### Calculated density of states near the Fermi level and maximum shift of a host atom of point defects in crystals that contain vanadium

Calculations with PBEsol in the unnamed code yield the density of states near the Fermi level and maximum shift of a host atom of 8 point defects in crystals that contain vanadium, which the table collects.

```
crystal	crystal structure	defect	DOS within 0.4 eV of the Fermi level (states/eV per atom)	max. shift of a host atom (Å)
TaNb3VN5	P3m1	Nb vacancy (site 1 of 3), cell of 39 atoms	0.252	0.151
ZrVSe4	Pc	Se vacancy (site 4 of 4), cell of 23 atoms	0.387	0.292
TaNbVC3	C2/m	Nb-on-Ta antisite, cell of 24 atoms	0.399	0.072
Ti3VSi2C2	P3m1	C vacancy (next to 6 Ti), cell of 31 atoms	0.534	0.047
V5Ga2C3	R-3m	V-on-Ga antisite, cell of 40 atoms	0.575	0.022
Zr2V2SiGe	P4mm	Ge-on-Zr antisite (5-fold site), cell of 24 atoms	0.587	0.178
NbVC2	P-6m2	V vacancy, cell of 35 atoms	0.636	0.234
V4W3	I4/mmm	W vacancy (14-fold site), cell of 34 atoms	1.079	0.070
```

Of the crystals in the table, the Se vacancy in ZrVSe4 has the largest maximum shift of a host atom, 0.292 Å, and the V-on-Ga antisite in V5Ga2C3 the smallest maximum shift of a host atom, 0.022 Å. In this table, the density of states near the Fermi level and the maximum shift of a host atom are not related in any clear way.